## Computed formation energy, minimum optical phonon frequency and maximum zone-centre phonon frequency without LO shift of crystals that contain bismuth

Values of formation energy, minimum optical phonon frequency and maximum zone-centre phonon frequency without LO shift were calculated for 8 crystals that contain bismuth using PBE in the unnamed plane-wave code and are tabulated here.

| crystal | formation energy (eV/atom) | min. optical phonon at Γ (cm⁻¹) | max. phonon at Γ, no LO shift (cm⁻¹) |
|---|---|---|---|
| Sr2TaBiO6 (P4/mmm) | -2.28 | -212 | 740.1 |
| PbBi2Te4 (I-4m2) | -0.16 | -67 | 101.3 |
| Rb2Bi3 (Fmmm) | -0.29 | 24 | 120.1 |
| Sn3Bi2 (P-3m1) | 0.10 | 35 | 102.3 |
| CuBi (NiAs type) | 0.10 | 54 | 185.1 |
| BiPO5 (Cc) | -1.41 | 66 | 1167.5 |
| Ca4BiSbO (I4mm) | -1.57 | 66 | 302.1 |
| BiFeO3 (R3c) | -1.21 | 81 | 546.2 |

In general, a higher formation energy goes with a lower maximum zone-centre phonon frequency without LO shift in this table. The tendency does not hold for CuBi and PbBi2Te4. Although CuBi has a higher formation energy (0.10 eV/atom against -0.16 eV/atom), its maximum zone-centre phonon frequency without LO shift is higher (185.1 cm⁻¹ against 101.3 cm⁻¹). Averaged over the 4 crystals that contain oxygen, the formation energy is -1.62 eV/atom. For the rest of the table the mean is -0.06 eV/atom. In the phonon frequency table, a negative value stands for an imaginary frequency, which indicates that the structure is unstable as given.